What follows are calculated minimum direct gaps for 10 crystals of space group R3 that contain oxygen. I did the calculations in Quantum ESPRESSO 7.5 at the PBE+D3(BJ) level. Before these calculations I had relaxed the crystal structures with PBEsol. The mean atomic mass I list is simply worked out from the formula of each crystal.

```
crystal    mean atomic mass (u)  minimum direct gap (eV)
Cd2GeSnO6                    51                    0.967
MgZn5O6                      37                    1.226
CaZn5O6                      39                    1.265
Zn2GeSnO6                    42                    1.513
MgCdSn2O6                    47                    1.909
AlGaIn2O6                    42                    2.245
Mg2GeSnO6                    34                    2.815
Al2GaInO6                    33                    3.419
Al3InO6                      29                    3.814
Al3GaO6                      25                    4.975
```

As far as I can see, mean atomic mass tends to drop as minimum direct gap rises in this set. Compare MgCdSn2O6 with MgZn5O6. The minimum direct gap of MgCdSn2O6 is 1.909 eV, that of MgZn5O6 1.226 eV, but the mean atomic mass of MgCdSn2O6, 47 u, is higher than that of MgZn5O6, 37 u. Among the 4 crystals that contain aluminium, the mean minimum direct gap is 3.613 eV, compared with 1.616 eV for the remaining ones.